## Calculated substitution energy and change in volume per atom of point defects in crystals that contain tin

Calculated values of the substitution energy and change in volume per atom are presented for 12 point defects in crystals that contain tin. The calculations were carried out with the unnamed plane-wave code at the r2SCAN level.

```
crystal       crystal structure                      defect  substitution energy (eV)  change in volume (%)
Ba3SnO                    Pm-3m   P-doped, cell of 35 atoms                      0.15                  -1.5
Ca3SnO                    Pm-3m  Ge-doped, cell of 40 atoms                      0.38                  -0.9
Ge2SnTe2Se                   Cm  Bi-doped, cell of 24 atoms                      0.97                  -0.6
GeSn                       Imm2   P-doped, cell of 30 atoms                      0.38                  -0.1
SiSn                         Cm   P-doped, cell of 32 atoms                      0.27                   0.1
SiGeSnN4                     Pm  Sb-doped, cell of 28 atoms                      1.89                   0.1
CdAg2SnSe2S2               Fmm2  As-doped, cell of 32 atoms                      1.52                   0.4
Th2Sn3Bi3                  R-3m  Pb-doped, cell of 32 atoms                      0.04                   0.4
CdSnO3                      R-3   N-doped, cell of 40 atoms                      4.80                   0.5
AuSn                  NiAs type  Cd-doped, cell of 32 atoms                      0.50                   0.9
NaSnP                    P6_3mc  Bi-doped, cell of 24 atoms                      1.06                   1.7
Ag2HgSnSe2S2                 C2  Cl-doped, cell of 32 atoms                     -0.04                   1.9
```

The data provide no clear evidence of a correlation between the substitution energy and the change in volume per atom. A mean change in volume per atom of -0.6 % is obtained for the 3 crystals that contain oxygen, as opposed to 0.5 % for the rest of the set.